Table of density and mean nearest-neighbour distance for crystals that contain indium

For 12 crystals that contain indium, the density and mean nearest-neighbour distance were calculated with RPBE+D3, using VASP. The results are given in the table below.

```
crystal           density (g/cm³)  mean nearest-neighbour distance (Å)
In2SeS (Pmn2_1)              5.39                                 2.60
InB3P4 (P-43m)               3.79                                 2.10
In3SbAsP (Cm)                5.23                                 2.64
AlInO3 (R3)                  5.66                                 1.97
GaInCu2Se4 (I-4)             5.60                                 2.44
AlInAs2 (P-4m2)              4.66                                 2.53
Al2GaInO6 (R3)               5.24                                 1.92
In2SbP (P3m1)                5.12                                 2.66
In4Sb3As (P-43m)             5.44                                 2.77
AlInSbP (R3m)                4.42                                 2.57
In4SbAs3 (P-43m)             5.40                                 2.71
InB3As4 (P-43m)              5.33                                 2.22
```

Among these crystals, the mean nearest-neighbour distance of In4Sb3As is the largest, at 2.77 Å. That of Al2GaInO6 is the smallest, at 1.92 Å. In this set of crystals, the mean nearest-neighbour distance does not follow the density in any recognizable way. Although the density of AlInO3 (5.66 g/cm³) is close to that of GaInCu2Se4 (5.60 g/cm³), their mean nearest-neighbour distance differs clearly: 1.97 Å against 2.44 Å.